The maximum atomic spin moment and substitution energy of boron-doped crystals

What follows is a table of 12 boron-doped crystals together with their maximum atomic spin moment and substitution energy. The values are not measured but calculated, using r2SCAN as implemented in the unnamed code.

<table>
<tr><th>crystal</th><th>crystal structure</th><th>defect</th><th>max. spin moment of an atom (μB)</th><th>substitution energy (eV)</th></tr>
<tr><td>ZrSiO4</td><td>I4_1/a</td><td>B-doped, cell of 60 atoms</td><td>0.170</td><td>4.62</td></tr>
<tr><td>HfSi4C5</td><td>I-4</td><td>B-doped, cell of 40 atoms</td><td>0.172</td><td>2.04</td></tr>
<tr><td>Mg2GeO4</td><td>spinel</td><td>B-doped, cell of 56 atoms</td><td>0.177</td><td>2.66</td></tr>
<tr><td>Mg2SiSnO6</td><td>R3</td><td>B-doped, cell of 40 atoms</td><td>0.231</td><td>4.40</td></tr>
<tr><td>Mg2SiO4</td><td>P-3m1</td><td>B-doped, cell of 42 atoms</td><td>0.252</td><td>4.20</td></tr>
<tr><td>Ge3N4</td><td>P31c</td><td>B-doped, cell of 28 atoms</td><td>0.279</td><td>0.76</td></tr>
<tr><td>In2Ge2O7</td><td>C2/m</td><td>B-doped, cell of 33 atoms</td><td>0.401</td><td>0.92</td></tr>
<tr><td>ScGaSiGeO7</td><td>P1</td><td>B-doped, cell of 44 atoms</td><td>0.457</td><td>0.50</td></tr>
<tr><td>MgSiO3</td><td>Cmcm</td><td>B-doped, cell of 60 atoms</td><td>0.505</td><td>5.17</td></tr>
<tr><td>GeO2</td><td>Pbcn</td><td>B-doped, cell of 24 atoms</td><td>0.548</td><td>2.29</td></tr>
<tr><td>In2Si2O7</td><td>C2/m</td><td>B-doped, cell of 44 atoms</td><td>0.557</td><td>4.31</td></tr>
<tr><td>Co3CuN</td><td>Pm-3m</td><td>B-doped, cell of 40 atoms</td><td>1.682</td><td>1.03</td></tr>
</table>

Of the crystals listed, B-doped MgSiO3 has the highest substitution energy, 5.17 eV, and B-doped ScGaSiGeO7 the lowest, at 0.50 eV. As far as this set of crystals is concerned, the substitution energy gives no clear indication of the maximum atomic spin moment.

All defects are taken to be neutral, with energies given for the exchange of atoms with the pure elements.